### Point defects in crystals that contain silicon: substitution energy, distance to the site's neighbours and change in volume per atom

For 17 point defects in crystals that contain silicon, the following table gives the substitution energy, distance to the site's neighbours and change in volume per atom as calculated with SevenNet-0+D3(BJ) in SevenNet.

```
crystal	crystal structure	defect	substitution energy (eV)	mean distance to neighbours (Å)	change in volume (%)
SiO2	I4_1/amd	Ag-doped, cell of 30 atoms	11.53	2.0404	8.33
Hf2SiGeO8	I-4	In-doped, cell of 24 atoms	8.08	2.2882	2.09
Al2SiO5	Pnnm	Zn-doped, cell of 32 atoms	5.82	1.9752	2.40
SiGeO4	Cmmm	Cl-doped, cell of 24 atoms	4.93	2.3508	13.71
SnSiO4	Cmmm	Sb-doped, cell of 24 atoms	4.11	2.0652	6.00
MgZnSi2O6	R3	Ag-doped, cell of 40 atoms	3.52	2.1249	2.10
Si3N4	P31c	S-doped, cell of 28 atoms	3.20	2.1374	3.64
SiC	I-4m2	Sb-doped, +0.5% biaxial strain in the (001) plane, cell of 32 atoms	3.15	2.0833	2.24
Si5GeN8	Pm	S-doped, cell of 42 atoms	2.96	2.1137	2.92
In2Si2O7	C2/m	Te-doped, cell of 55 atoms	2.76	2.2192	0.42
CrSi2	P6_422	Sn-doped, cell of 27 atoms	2.01	2.6109	3.55
SiS2	P2_1/c	Sb-doped, cell of 36 atoms	1.87	2.4811	1.71
SiGe4Sn	P3m1	N-doped, cell of 36 atoms	1.13	2.0571	-3.35
TiSi2O6	C2	F-doped, cell of 36 atoms	0.76	1.8863	1.10
Si2GeN4	Cc	Ga-doped, cell of 28 atoms	0.64	1.8961	0.86
CrSiTe3	R-3	B-doped, cell of 30 atoms	0.56	2.1828	-2.06
SiSn	wurtzite	P-doped, cell of 36 atoms	-0.18	2.6142	0.13
```

Crystals with a larger change in volume per atom tend to have a higher substitution energy as well, though the relation is not strict. Compared with In-doped Hf2SiGeO8, S-doped Si3N4 has a larger change in volume per atom, 3.64 % against 2.09 %, but a substitution energy that is lower, 3.20 eV against 8.08 eV.